This section reports calculated density and lattice parameter a for 16 crystals of space group P3m1 that contain nitrogen. All values come from optB88-vdW calculations carried out in SIESTA.

| crystal | density (g/cm³) | a (Å) |
|---|---|---|
| Ti2PbCN2 | 7.48 | 3.1695 |
| V4CN3 | 4.86 | 3.0559 |
| InBPN | 4.91 | 3.3990 |
| Sc5InSbN5 | 4.36 | 3.5617 |
| GaIn3N4 | 6.38 | 3.5118 |
| AlBPN | 2.91 | 3.1931 |
| Al5InSbN5 | 4.26 | 3.2024 |
| GaBPN | 4.26 | 3.2282 |
| Ga3InAsN3 | 5.81 | 3.5145 |
| In2SbN | 5.93 | 4.0450 |
| YScAlN3 | 4.84 | 3.2142 |
| In3As2N | 5.59 | 4.1220 |
| Ti2SiCN2 | 4.83 | 2.9609 |
| YAlN2 | 4.13 | 3.4731 |
| InB5SbN5 | 5.30 | 2.7863 |
| Al3InAsN3 | 4.36 | 3.4410 |

In terms of lattice parameter a, In3As2N (4.1220 Å) and InB5SbN5 (2.7863 Å) mark the two ends of the range. There is no evident trend linking the density to the lattice parameter a across these entries.